The following table gives the minimum direct gap and effective hole mass of 6 crystals of three elements, as calculated with revPBE in ABINIT 10.8.3. Structural relaxation had been carried out separately, with PBEsol, prior to these calculations. The mean atomic mass given in the table was not a result of the calculations but followed directly from the chemical formula.

| crystal | structure | minimum direct gap (eV) | mean atomic mass (u) | hole mass (mₑ) |
|---|---|---|---|---|
| TiSiC2 | P6_3mc | 1.030 | 24.99 | 0.68 |
| TiSiO4 | Cmmm | 1.171 | 23.32 | 1.85 |
| Al3AsP2 | Imm2 | 1.618 | 36.30 | 0.32 |
| AlGa5P6 | P3m1 | 1.823 | 46.79 | 0.24 |
| TaAgO3 | cubic perovskite | 2.288 | 67.36 | 1.64 |
| NaO3F | P2_13 | 2.756 | 18.00 | 5.53 |

The effective hole mass was largest for NaO3F, at 5.53 mₑ, and smallest for AlGa5P6, at 0.24 mₑ. A tendency was apparent for the effective hole mass to be smaller in crystals whose mean atomic mass was higher. A comparison of TaAgO3 and Al3AsP2 gave a contrary result: TaAgO3 had a higher mean atomic mass (67.36 u, against 36.30 u for Al3AsP2), but its effective hole mass was larger (1.64 mₑ, against 0.32 mₑ). Separating the 3 crystals that contain oxygen from the others gave a mean effective hole mass of 3.01 mₑ for the former and 0.41 mₑ for the latter.